We calculated the width of the top valence band, density and minimum direct gap of 7 crystals that contain tungsten with PBEsol in the unnamed code and list the results below.

```
crystal     structure  top valence band width (eV)  density (g/cm³)  minimum direct gap (eV)
WO3            P4/nmm                          1.5             6.93                     0.58
WO3              Pbcm                          0.8             6.92                     1.20
WO3            P6/mmm                          1.1             6.43                     1.37
WO3              Cmcm                          1.4             6.91                     1.43
WSe2         P6_3/mmc                          1.6            10.12                     1.65
WSe2     2H-MoS2 type                          1.6            10.12                     1.65
WS2      2H-MoS2 type                          2.0             8.33                     1.92
```

WS2 has the largest minimum direct gap in the table, at 1.92 eV, and WO3 (P4/nmm) the smallest, at 0.58 eV. Ordered by width of the top valence band, the crystals fall roughly into the same order of minimum direct gap. The trend does not hold for WO3 (P4/nmm) relative to WO3 (P6/mmm). The width of the top valence band is larger for WO3 (P4/nmm) (1.5 eV) than for WO3 (P6/mmm) (1.1 eV), while the minimum direct gap is smaller for WO3 (P4/nmm) (0.58 eV) than for WO3 (P6/mmm) (1.37 eV). The 4 crystals that contain oxygen have a mean minimum direct gap of 1.15 eV, the others one of 1.74 eV.